# Minimum optical phonon frequency, elastic constant C44, formation energy and elastic constant C12 across a set of crystals that contain gallium

For this report, 13 crystals that contain gallium were studied. Their minimum optical phonon frequency, elastic constant C44, formation energy and elastic constant C12, as calculated with PET-OMat-S in UPET, are shown in the table.

| crystal | structure | min. optical phonon at Γ (cm⁻¹) | C44 (GPa) | formation energy (eV/atom) | C12 (GPa) |
|---|---|---|---|---|---|
| Al3GaFeNi3 | P4mm | 107.9 | 112.5 | -0.5089 | 131.8 |
| YGaN2 | R-3m | 76.5 | 51.3 | -0.8193 | 134.1 |
| Ga4In3P7 | R3m | 34.8 | 33.9 | -0.3069 | 39.6 |
| Ga3In3Sb2P4 | P3m1 | 25.9 | 24.4 | -0.1695 | 32.1 |
| Ga3In2As4P | I-4m2 | 48.7 | 41.7 | -0.2805 | 21.2 |
| GaB2Sb2As | P3m1 | 55.2 | 34.9 | 0.3350 | 32.6 |
| AlGa3InP5 | R3m | 46.9 | 38.8 | -0.4042 | 42.9 |
| Al3GaSb2As2 | P-4m2 | 53.9 | 42.1 | -0.2829 | 21.6 |
| AlGaW6 | Pm-3 | 106.1 | 91.0 | 0.0478 | 141.3 |
| Ga6CuPt | P-6m2 | -48.1 | 0.1 | -0.1233 | 118.1 |
| AlGa3SbAs3 | P3m1 | 40.1 | 27.3 | -0.2618 | 34.0 |
| AlGa2P2N | P3m1 | 73.3 | 46.9 | -0.3730 | 57.0 |
| AlGa5Sb6 | P31m | 41.8 | 24.0 | -0.1379 | 29.5 |

The highest elastic constant C44 is found for Al3GaFeNi3 and the lowest for Ga6CuPt, with values of 112.5 GPa and 0.1 GPa. There is a general tendency for the elastic constant C44 and the minimum optical phonon frequency to rise together, so a higher elastic constant C44 usually comes with a higher minimum optical phonon frequency. Ga4In3P7 departs from this tendency: its elastic constant C44 is higher than that of AlGa5Sb6 (33.9 GPa against 24.0 GPa), yet its minimum optical phonon frequency is lower (34.8 cm⁻¹ against 41.8 cm⁻¹).

In the table of phonon frequencies, a negative value stands for an imaginary frequency. An imaginary frequency means that the structure is not stable in this form.